### Computed maximum atomic spin moments for a set of crystals of three elements

Here the calculated maximum atomic spin moments are shown for 20 crystals of three elements. The values come from AM05 calculations carried out in SIESTA 5.4.2. The crystal structures used here were relaxed beforehand with PBE. Unlike the other columns, the mean atomic mass needs no calculation, since it is fixed by the formula alone.

```json
[
  {"crystal": "Mn2GeO4", "structure": "spinel", "mean atomic mass (u)": 35.21, "max. spin moment of an atom (μB)": 4.46},
  {"crystal": "MnNiO2", "structure": "P3m1", "mean atomic mass (u)": 36.41, "max. spin moment of an atom (μB)": 4.30},
  {"crystal": "Mn2Hg2N", "structure": "Cmmm", "mean atomic mass (u)": 105.01, "max. spin moment of an atom (μB)": 4.27},
  {"crystal": "TaFeO4", "structure": "P2_1/c", "mean atomic mass (u)": 50.13, "max. spin moment of an atom (μB)": 3.84},
  {"crystal": "MnBiO3", "structure": "R3m", "mean atomic mass (u)": 62.38, "max. spin moment of an atom (μB)": 3.61},
  {"crystal": "MnCoNi6", "structure": "Pmm2", "mean atomic mass (u)": 58.25, "max. spin moment of an atom (μB)": 3.16},
  {"crystal": "CrNiO2", "structure": "P3m1", "mean atomic mass (u)": 35.67, "max. spin moment of an atom (μB)": 3.12},
  {"crystal": "Fe2NiRu", "structure": "P4/mmm", "mean atomic mass (u)": 67.86, "max. spin moment of an atom (μB)": 2.75},
  {"crystal": "LuCrO3", "structure": "Pnma", "mean atomic mass (u)": 54.99, "max. spin moment of an atom (μB)": 2.68},
  {"crystal": "MnGaCo2", "structure": "Heusler", "mean atomic mass (u)": 60.63, "max. spin moment of an atom (μB)": 2.64},
  {"crystal": "Sr2MnO4", "structure": "I4/mmm", "mean atomic mass (u)": 42.02, "max. spin moment of an atom (μB)": 2.63},
  {"crystal": "LuFeTe3", "structure": "cubic perovskite", "mean atomic mass (u)": 122.72, "max. spin moment of an atom (μB)": 2.38},
  {"crystal": "BaMn2As2", "structure": "I4/mmm", "mean atomic mass (u)": 79.41, "max. spin moment of an atom (μB)": 2.01},
  {"crystal": "Zr2Fe3Ge", "structure": "P6_3/mmc", "mean atomic mass (u)": 70.44, "max. spin moment of an atom (μB)": 1.65},
  {"crystal": "NbCrC2", "structure": "R-3m", "mean atomic mass (u)": 42.23, "max. spin moment of an atom (μB)": 1.58},
  {"crystal": "NbVO4", "structure": "Cmmm", "mean atomic mass (u)": 34.64, "max. spin moment of an atom (μB)": 1.56},
  {"crystal": "MgNiO2", "structure": "P3m1", "mean atomic mass (u)": 28.75, "max. spin moment of an atom (μB)": 1.55},
  {"crystal": "Mn3FeP4", "structure": "Pm", "mean atomic mass (u)": 43.07, "max. spin moment of an atom (μB)": 1.37},
  {"crystal": "TiFeB2", "structure": "Pmn2_1", "mean atomic mass (u)": 31.33, "max. spin moment of an atom (μB)": 1.20},
  {"crystal": "TaVSe5", "structure": "I4mm", "mean atomic mass (u)": 89.54, "max. spin moment of an atom (μB)": 0.80}
]
```

The largest maximum atomic spin moment in the table belongs to Mn2GeO4 (4.46 μB), and the smallest to TaVSe5 (0.80 μB). In this table, the maximum atomic spin moment and the mean atomic mass show no clear relation to each other. A similar maximum atomic spin moment does not mean a similar mean atomic mass here. The maximum atomic spin moment is 4.30 μB for MnNiO2 and 4.27 μB for Mn2Hg2N, while the mean atomic mass is 36.41 u and 105.01 u. The 9 crystals that contain manganese have a mean maximum atomic spin moment of 3.16 μB, against 2.10 μB for the rest.